Crystals that contain tin: mean nearest-neighbour distance and Fermi velocity

The table below lists the mean nearest-neighbour distance and Fermi velocity of 12 crystals that contain tin, all calculated with PBEsol in GPAW 26.7.0.

| crystal | structure | mean nearest-neighbour distance (Å) | mean Fermi velocity (×10⁵ m/s) |
|---|---|---|---|
| MnFeCoSn | F-43m | 2.5494 | 1.6 |
| CdSnN2 | R3m | 2.0819 | 1.9 |
| GeSn2C | P-4m2 | 2.3479 | 3.9 |
| Ti2SiSn | P-6m2 | 2.6806 | 4.0 |
| GeSn2C | Cm | 2.3065 | 6.2 |
| NiCuAuSn | F-43m | 2.6989 | 7.1 |
| HfGeSnC | R3m | 2.2985 | 7.2 |
| GeSnSb2 | R3m | 2.7610 | 7.3 |
| Li2CdSn | P-6m2 | 2.6200 | 8.8 |
| InCuSn2 | P-3m1 | 2.7369 | 9.3 |
| Ag2AuSn | P-6m2 | 2.7749 | 9.6 |
| AlCuSn | I4mm | 2.6823 | 11.6 |

Of the crystals in the table, AlCuSn has the highest Fermi velocity, at 11.6 ×10⁵ m/s, and MnFeCoSn has the lowest Fermi velocity, at 1.6 ×10⁵ m/s. The mean nearest-neighbour distance and the Fermi velocity mostly rise together here. The tendency does not hold everywhere. Compare MnFeCoSn and HfGeSnC: the mean nearest-neighbour distance is 2.5494 Å for MnFeCoSn and 2.2985 Å for HfGeSnC, while the Fermi velocity is 1.6 ×10⁵ m/s for MnFeCoSn and 7.2 ×10⁵ m/s for HfGeSnC, so the Fermi velocity of MnFeCoSn is lower. Likewise, NiCuAuSn has a larger mean nearest-neighbour distance than Li2CdSn (2.6989 Å and 2.6200 Å, respectively), while its Fermi velocity is lower (7.1 ×10⁵ m/s against 8.8 ×10⁵ m/s).